The table below lists the work function and density of states near the Fermi level of 8 films with (311) faces, calculated at the PBEsol level with Quantum ESPRESSO.

```
crystal      crystal structure                    film  work function (eV)  DOS within 0.2 eV of the Fermi level (states/eV per atom)
Pd(311)                    fcc                  10.5 Å               5.044                                                       2.12
Nb(311)                    bcc                   4.0 Å               3.991                                                       1.32
Au5Pt2(311)                  –  9 Å, Pt at the surface               5.495                                                       0.57
Cu3Pt(311)          Cu3Au type                   4.4 Å               5.066                                                       0.45
Au(311)                    fcc                   3.7 Å               5.276                                                       0.37
Al2Au5(311)                  –  9 Å, Al at the surface               4.650                                                       0.37
Cu(311)                    fcc                  14.0 Å               4.576                                                       0.32
NiSi2(311)            fluorite                   8.1 Å               5.039                                                       0.27
```

Among the crystals in the table, Au5Pt2(311) has the largest work function (5.495 eV), whereas Nb(311) has the smallest (3.991 eV). The data do not reveal a clear dependence of the work function on the density of states near the Fermi level. Averaged over the 3 crystals that contain gold, the work function is 5.140 eV, compared with 4.743 eV for the others.